Computed maximum atomic spin moment and gap between filled and empty levels across point defects in crystals that contain barium

Here are calculated values for 16 point defects in crystals that contain barium, covering maximum atomic spin moment and gap between filled and empty levels, obtained with HSE06@PBE using GPAW. Before these calculations, all structures had been relaxed with PBE.

```json
[
  {"crystal": "BaCaW2O8", "crystal structure": "I-4", "defect": "Cl-doped, cell of 24 atoms", "max. spin moment of an atom (μB)": 0.6, "gap between filled and empty levels (eV)": 2.18},
  {"crystal": "BaMgCl2F2", "crystal structure": "Cm", "defect": "O-doped, cell of 24 atoms", "max. spin moment of an atom (μB)": 0.4, "gap between filled and empty levels (eV)": 3.57},
  {"crystal": "BaIF", "crystal structure": "P4/nmm", "defect": "Te-doped, cell of 24 atoms", "max. spin moment of an atom (μB)": 0.3, "gap between filled and empty levels (eV)": 1.12},
  {"crystal": "Ba2ZrSnO6", "crystal structure": "P4/mmm", "defect": "F interstitial, cell of 31 atoms", "max. spin moment of an atom (μB)": 0.3, "gap between filled and empty levels (eV)": 3.10},
  {"crystal": "BaI2", "crystal structure": "Pnma", "defect": "6.25% Se", "max. spin moment of an atom (μB)": 0.3, "gap between filled and empty levels (eV)": 1.77},
  {"crystal": "Ba2I2O", "crystal structure": "Ibam", "defect": "12.5% Se", "max. spin moment of an atom (μB)": 0.3, "gap between filled and empty levels (eV)": 1.63},
  {"crystal": "BaLiGaF6", "crystal structure": "P312", "defect": "F vacancy, cell of 26 atoms", "max. spin moment of an atom (μB)": 0.3, "gap between filled and empty levels (eV)": 1.64},
  {"crystal": "Ba2SnS4", "crystal structure": "P2_1/c", "defect": "As-doped, cell of 28 atoms", "max. spin moment of an atom (μB)": 0.3, "gap between filled and empty levels (eV)": 1.34},
  {"crystal": "BaLi4Se2I2", "crystal structure": "P4/mmm", "defect": "Bi-doped, cell of 36 atoms", "max. spin moment of an atom (μB)": 0.2, "gap between filled and empty levels (eV)": 1.10},
  {"crystal": "BaHgGeSe4", "crystal structure": "Ama2", "defect": "B-doped, cell of 28 atoms", "max. spin moment of an atom (μB)": 0.2, "gap between filled and empty levels (eV)": 0.79},
  {"crystal": "BaSiN2", "crystal structure": "Cmce", "defect": "C-doped, cell of 32 atoms", "max. spin moment of an atom (μB)": 0.2, "gap between filled and empty levels (eV)": 1.36},
  {"crystal": "Ba2Zr2N3F3", "crystal structure": "P-4m2", "defect": "F vacancy (4-fold site), cell of 29 atoms", "max. spin moment of an atom (μB)": 0.1, "gap between filled and empty levels (eV)": 1.41},
  {"crystal": "BaZnBO3F", "crystal structure": "P-6", "defect": "F vacancy, cell of 27 atoms", "max. spin moment of an atom (μB)": 0.1, "gap between filled and empty levels (eV)": 1.16},
  {"crystal": "BaSrF4", "crystal structure": "Pmn2_1", "defect": "F vacancy (next to 3 Ba and 1 Sr), cell of 23 atoms", "max. spin moment of an atom (μB)": 0.0, "gap between filled and empty levels (eV)": 1.24},
  {"crystal": "BaF2", "crystal structure": "fluorite", "defect": "F vacancy, cell of 23 atoms", "max. spin moment of an atom (μB)": 0.0, "gap between filled and empty levels (eV)": 0.97},
  {"crystal": "BaCl2", "crystal structure": "Pnma", "defect": "Cl vacancy (12-fold site), cell of 23 atoms", "max. spin moment of an atom (μB)": 0.0, "gap between filled and empty levels (eV)": 1.02}
]
```

Looking at the gap between filled and empty levels, the extremes are O-doped BaMgCl2F2 at 3.57 eV and B-doped BaHgGeSe4 at 0.79 eV. Crystals with a larger gap between filled and empty levels tend to have a larger maximum atomic spin moment as well, though the trend is not strict.

The trend breaks for the F vacancy in Ba2Zr2N3F3 relative to Te-doped BaIF, where a larger gap between filled and empty levels (1.41 eV rather than 1.12 eV) comes with a maximum atomic spin moment that is smaller, namely 0.1 μB rather than 0.3 μB. The F vacancy in BaSrF4 versus B-doped BaHgGeSe4 breaks the pattern too. Although the F vacancy in BaSrF4 is the one with the larger gap between filled and empty levels (1.24 eV, where B-doped BaHgGeSe4 has 0.79 eV), its maximum atomic spin moment is smaller, with 0.0 μB for the F vacancy in BaSrF4 compared with 0.2 μB for B-doped BaHgGeSe4.